# Crystals of space group R32 that contain oxygen: band gap, formation energy and lattice parameter c

The table below lists the band gap, formation energy and lattice parameter c of 11 crystals of space group R32 that contain oxygen, as calculated with LDA in the unnamed plane-wave code. The mean atomic mass in the table is not a result of the calculations but follows directly from the chemical formula.

```
crystal,band gap (eV),formation energy (eV/atom),mean atomic mass (u),c (Å)
Sr6MgCdIr2O12,0.00,-2.4745,56.31,11.27
LiTa2AgO6,1.91,-2.6047,57.27,13.69
MgNbAl2O6,0.00,-2.9659,26.72,12.42
SrSc2SnO6,1.41,-3.0364,39.22,13.78
BaTiAl2O6,1.59,-3.0743,33.52,13.10
SrSc2NbO6,0.00,-3.2313,36.64,13.44
BaHfAl2O6,3.24,-3.2699,46.58,12.92
BaZrAl2O6,3.12,-3.2857,37.85,12.93
MgHfAl2O6,3.89,-3.3366,35.28,12.30
MgZrAl2O6,3.85,-3.3453,26.55,12.33
SrSc2TiO6,2.30,-3.4331,32.14,13.80
```

Of all entries, the lattice parameter c is largest for SrSc2TiO6 and smallest for Sr6MgCdIr2O12, the values being 13.80 Å and 11.27 Å respectively. The values of the lattice parameter c and of the band gap appear largely unrelated in the present selection. A similar lattice parameter c does not imply a similar band gap: MgNbAl2O6 and MgZrAl2O6, at 12.42 Å and 12.33 Å, have band gap values of 0.00 eV and 3.85 eV.